Here are 12 gallium-doped crystals. Their distance to the site's neighbours and change in volume per atom were calculated with PET-OMat-S+D3(BJ) in UPET.

| crystal | crystal structure | defect | mean distance to neighbours (Å) | change in volume (%) |
|---|---|---|---|---|
| ZnIn2GeO6 | R-3 | Ga-doped, cell of 40 atoms | 1.999 | 1.144 |
| PtSn2Se6 | P-3m1 | Ga-doped, cell of 36 atoms | 2.641 | -1.329 |
| WSe2 | P6_3/mmc | Ga-doped, −4.5% biaxial strain in the (0001) plane, cell of 24 atoms | 2.616 | 0.565 |
| AlInO3 | R3c | Ga-doped, cell of 40 atoms | 2.062 | -1.106 |
| ZrTiS4 | P-3m1 | Ga-doped, cell of 24 atoms | 2.474 | 0.545 |
| AlAgSiO4 | I-4 | Ga-doped, cell of 35 atoms | 1.842 | 0.747 |
| Si2N2O | Cmc2_1 | Ga-doped, cell of 30 atoms | 1.874 | 1.767 |
| SiGeO4 | C222_1 | Ga-doped, cell of 24 atoms | 1.835 | 2.715 |
| Si3N4 | P6_3/m | Ga-doped, cell of 28 atoms | 1.875 | 2.405 |
| ZnCdTe2 | P-4m2 | Ga-doped, cell of 32 atoms | 2.674 | -0.601 |
| Si3Ge5Sn2 | C2 | Ga-doped, cell of 30 atoms | 2.445 | 0.611 |
| MgZn5Te3S3 | Pm | Ga-doped, cell of 24 atoms | 2.551 | 0.719 |

The change in volume per atom ranges from -1.329 % for Ga-doped PtSn2Se6 to 2.715 % for Ga-doped SiGeO4. Where the distance to the site's neighbours is larger, the change in volume per atom is mostly smaller. Compare Ga-doped WSe2 and Ga-doped AlInO3: the distance to the site's neighbours of Ga-doped WSe2 is larger (2.616 Å against 2.062 Å), while its change in volume per atom is larger (0.565 % against -1.106 %). Ga-doped Si3N4 and Ga-doped AlAgSiO4 also break the trend: Ga-doped Si3N4 has the larger distance to the site's neighbours (1.875 Å against 1.842 Å), yet its change in volume per atom is larger (2.405 % against 0.747 %).